Table of minimum optical phonon frequency, effective electron mass and maximum zone-centre phonon frequency without LO shift for crystals of three elements

The following table holds the minimum optical phonon frequency, effective electron mass and maximum zone-centre phonon frequency without LO shift of 11 crystals of three elements. The values come from calculations in SIESTA 5.4.2 with PW91.

```
crystal                    min. optical phonon at Γ (cm⁻¹)  electron mass (mₑ)  max. phonon at Γ, no LO shift (cm⁻¹)
KAgBr2 (P-3m1)                                          56               0.305                                 141.5
Na3CuBr4 (P-43m)                                       −35               0.354                                 173.6
Na3LiI4 (P-43m)                                        −28               0.354                                 255.0
NaLiS (half-Heusler)                                   231               0.328                                 258.3
BaTiO3 (cubic perovskite)                             −226               0.585                                 466.7
AlInO3 (R3m)                                           178               0.247                                 636.4
AlInO3 (R-3c)                                         −115               0.266                                 693.5
ZrGeO4 (Cmmm)                                          105               0.325                                 755.8
LuTaO4 (P2_1)                                          107               1.742                                 773.8
Ti2N2O (Cmc2_1)                                         86               0.939                                 854.3
B2PN (P-4m2)                                           412               0.311                                 911.1
```

The effective electron mass ranges from 0.247 mₑ for AlInO3 (R3m) to 1.742 mₑ for LuTaO4. In this set, the effective electron mass does not follow the minimum optical phonon frequency in any clear way. The table lists phonon frequencies, with imaginary frequencies entered as negative numbers. Any negative entry means the structure is not stable in this arrangement.